Selected crystals that contain sulfur and their calculated density and volume per atom

Listed below are 9 crystals that contain sulfur together with their density and volume per atom. These quantities were computed with rev-vdW-DF2, and the calculations were run in Quantum ESPRESSO 7.5. Unlike the other quantities, the mean atomic mass is determined by the formula alone and was not calculated.

\begin{tabular}{lrrr}
\hline
crystal & mean atomic mass (u) & density (g/cm³) & volume per atom (Å³) \\
\hline
MoSO6 (Pmn2\_1) & 28.00 & 3.345 & 13.90 \\
AlPS4 (I222) & 31.03 & 2.124 & 24.26 \\
GeS (P3m1) & 52.34 & 3.726 & 23.33 \\
GeS (Pnma) & 52.34 & 4.158 & 20.91 \\
GeS (R3m) & 52.34 & 4.260 & 20.40 \\
Ga2SeSO (P-6m2) & 53.30 & 5.252 & 16.85 \\
AsS (rock salt) & 53.49 & 4.628 & 19.19 \\
VMo3Te6S2 (Pmm2) & 97.38 & 6.822 & 23.70 \\
HfMoPb2S4 (P-6m2) & 102.14 & 7.538 & 22.50 \\
\hline
\end{tabular}

Of all the entries, AlPS4 shows the largest volume per atom (24.26 Å³), while MoSO6 shows the smallest volume per atom (13.90 Å³). No evident connection between the mean atomic mass and the volume per atom can be discerned in these data. GeS (P3m1) and Ga2SeSO have nearly the same mean atomic mass, 52.34 u and 53.30 u, yet their volumes per atom differ clearly, at 23.33 Å³ and 16.85 Å³.